# The effective hole mass and Debye temperature of crystals of space group P6_3mc

For 11 crystals of space group P6_3mc we tabulate the effective hole mass and Debye temperature. These are computed results, obtained with PBE using VASP 6.6.1.

| crystal | hole mass (mₑ) | elastic Debye temperature (K) |
|---|---|---|
| SiC | 0.615 | 1145.25 |
| CdS | 0.308 | 220.58 |
| Ga2InP3 | 0.209 | 364.70 |
| MgZnSe2 | 0.342 | 250.77 |
| ZnS | 0.398 | 349.80 |
| Ga2InN3 | 0.230 | 498.54 |
| ZnHgS2 | 0.164 | 225.11 |
| K6ZnTe4 | 0.798 | 153.49 |
| ScGa2N3 | 0.628 | 530.56 |
| ZnO | 0.369 | 399.47 |
| MgCd2S3 | 0.468 | 246.74 |

The highest Debye temperature in the table belongs to SiC, at 1145.25 K, and the lowest to K6ZnTe4, at 153.49 K. In this table there is no clear relation between the Debye temperature and the effective hole mass.